Calculated band gap, volume per atom and maximum zone-centre phonon frequency without LO shift of crystals of space group I-4

Calculated values of band gap, volume per atom and maximum zone-centre phonon frequency without LO shift are given below for 12 crystals of space group I-4. All calculations used PBEsol and were run in Quantum ESPRESSO.

| crystal | band gap (eV) | volume per atom (Å³) | max. phonon at Γ, no LO shift (cm⁻¹) |
|---|---|---|---|
| MgSO4 | 5.69 | 17.3 | 1129.80 |
| BNO4 | 6.50 | 8.0 | 978.58 |
| Si5GeN8 | 3.59 | 9.9 | 936.94 |
| LiGeBO4 | 4.64 | 10.0 | 920.46 |
| GaInB2N4 | 2.74 | 8.9 | 851.33 |
| Si4PbC5 | 1.85 | 11.5 | 809.82 |
| Si9Ge | 0.46 | 20.3 | 501.49 |
| NbPS4 | 0.00 | 24.5 | 435.96 |
| CaAl2Se4 | 2.88 | 25.2 | 384.59 |
| ZnAl2Se4 | 2.18 | 23.5 | 373.36 |
| ZnCu2GeSe4 | 0.00 | 21.4 | 253.39 |
| ZnIn2Te4 | 0.84 | 32.6 | 184.16 |

- A larger volume per atom tends to go with a lower maximum zone-centre phonon frequency without LO shift, although not in every case.
- This does not hold for every pair. MgSO4 has the larger volume per atom (17.3 Å³ against 8.9 Å³ for GaInB2N4), yet its maximum zone-centre phonon frequency without LO shift is higher: 1129.80 cm⁻¹ against 851.33 cm⁻¹.
- The maximum zone-centre phonon frequency without LO shift ranges from 184.16 cm⁻¹ for ZnIn2Te4 to 1129.80 cm⁻¹ for MgSO4.

PBEsol generally underestimates band gaps relative to measurement.